**Calculated volume per atom and density of crystals of space group I4mm**

The table that follows reports the volume per atom and density of 13 crystals of space group I4mm, each calculated with MACE-MPA-0 in MACE.

| crystal | volume per atom (Å³) | density (g/cm³) |
|---|---|---|
| Hf2VCN2 | 11.12 | 11.1 |
| HfNbVN3 | 10.72 | 9.4 |
| VW4Si9Ge | 13.59 | 9.1 |
| BaNi2BiAs | 22.97 | 7.8 |
| PrInPdO4 | 13.65 | 7.4 |
| ZrNbCrN3 | 10.95 | 7.0 |
| LaLuMgSe4 | 26.09 | 5.9 |
| BaSr3Zr2Sn2O12 | 14.51 | 5.8 |
| HfTiN2O | 15.93 | 5.6 |
| LaMgAlO4 | 12.56 | 4.8 |
| Sr3Zr2Te3S4 | 31.27 | 4.2 |
| ZrWSe5 | 41.65 | 3.8 |
| SrPCl | 29.23 | 2.9 |

There is a broad tendency for the volume per atom to be smaller in crystals whose density is higher. An exception is BaNi2BiAs: its density is higher than that of LaMgAlO4 (7.8 g/cm³ against 4.8 g/cm³), yet its volume per atom is larger (22.97 Å³ against 12.56 Å³). In BaNi2BiAs the mean atomic mass is 107.7 u, while in LaMgAlO4 it is 36.3 u. This difference accounts for the greater density of BaNi2BiAs, even though its volume per atom is larger.